### Worked example: longitudinal speed of sound, transverse speed of sound, elastic constant C11 and volume per atom of crystals that contain nitrogen

Using UPET 0.3.1 at the PET-OMat-S level, we computed the longitudinal speed of sound, transverse speed of sound, elastic constant C11 and volume per atom of 6 crystals that contain nitrogen. The table collects these results.

```
crystal            longitudinal speed of sound (km/s)  transverse speed of sound (km/s)  C11 (GPa)  volume per atom (Å³)
Mn6Cd2CN (P4/mmm)                               4.211                               2.1      119.7                 12.83
CaHfPN (R3m)                                    5.547                               3.2      185.0                 16.66
ZrRu2N3 (P-3m1)                                 7.313                               4.0      533.8                 10.40
Nb5MoN6 (P-6m2)                                 8.127                               4.5      531.0                 10.78
ZrSi5N8 (I-4)                                   9.218                               4.5      277.6                 10.74
GaB2PN2 (I-4m2)                                 9.606                               6.0      404.0                  9.74
```

In most cases, the crystal with the higher longitudinal speed of sound also has the higher transverse speed of sound. The transverse speed of sound ranges from 2.1 km/s for Mn6Cd2CN to 6.0 km/s for GaB2PN2.